Results for crystals that contain arsenic: longitudinal speed of sound, density and estimated Vickers hardness

Using UPET with PET-OMat-S, I calculated the longitudinal speed of sound, density and estimated Vickers hardness of 12 crystals that contain arsenic, and these are the values.

| crystal | structure | longitudinal speed of sound (km/s) | density (g/cm³) | estimated Vickers hardness (GPa) |
|---|---|---|---|---|
| Ga3InSb2As2 | P3m1 | 4.031 | 5.2 | 4.2 |
| Ga2InSbAs2 | I-4m2 | 4.097 | 5.2 | 4.4 |
| AlGa3InAs5 | R3m | 4.619 | 4.8 | 5.2 |
| Al3Ga3As4P2 | Cm | 5.572 | 4.0 | 6.3 |
| Ga3InBAs5 | R3m | 4.602 | 5.1 | 5.3 |
| Ga3In2Sb4As | Cm | 3.745 | 5.3 | 3.7 |
| Ga7As3P4 | R3m | 5.280 | 4.5 | 6.6 |
| AlBSbAs | Pmm2 | 5.333 | 4.6 | 6.3 |
| Ga4SbAs2P | Pm | 4.662 | 4.9 | 5.6 |
| Ga5Sb4As | Cm | 4.032 | 5.3 | 4.5 |
| Al6AsP5 | P3m1 | 7.390 | 2.5 | 6.8 |
| Al5InAs2N4 | Cm | 6.379 | 4.2 | 6.7 |

At the top of the range in longitudinal speed of sound is Al6AsP5 with 7.390 km/s, at the bottom Ga3In2Sb4As with 3.745 km/s. In general, where the estimated Vickers hardness is higher, the longitudinal speed of sound tends to be higher too. This does not hold for Ga7As3P4 and Al3Ga3As4P2. With 6.6 GPa against 6.3 GPa, Ga7As3P4 has the higher estimated Vickers hardness, yet its longitudinal speed of sound is lower: 5.280 km/s against 5.572 km/s.